The table lists the ionisation energy and minimum direct gap of 7 films with (11-20) faces, calculated with PBEsol in PySCF. Relaxation of the structures was done earlier with r2SCAN, not with the method used here.

| crystal | crystal structure | film | ionisation energy (eV) | minimum direct gap (eV) |
|---|---|---|---|---|
| InBSb2(11-20) | P3m1 | 8.1 Å | 4.4 | 0.549 |
| In5Sb3As2(11-20) | R3m | 9.0 Å | 4.6 | 0.737 |
| SnPb4Se3S2(11-20) | R-3m | 8.5 Å | 4.4 | 0.939 |
| GaHgSbTe(11-20) | R3m | 4.4 Å | 5.0 | 1.575 |
| ZnPbS2(11-20) | R3m | 3.9 Å | 5.3 | 1.954 |
| InAgSe2(11-20) | R-3m | 3.9 Å | 5.9 | 2.398 |
| KInS2(11-20) | R-3m | 3.9 Å | 5.2 | 2.676 |

Averaged over the 3 crystals that contain antimony, the ionisation energy is 4.7 eV. For the others it is 5.2 eV. In most cases, a crystal with a larger minimum direct gap also has a higher ionisation energy. One exception is SnPb4Se3S2(11-20) compared with In5Sb3As2(11-20): a larger minimum direct gap (0.939 eV against 0.737 eV), but a lower ionisation energy (4.4 eV against 4.6 eV).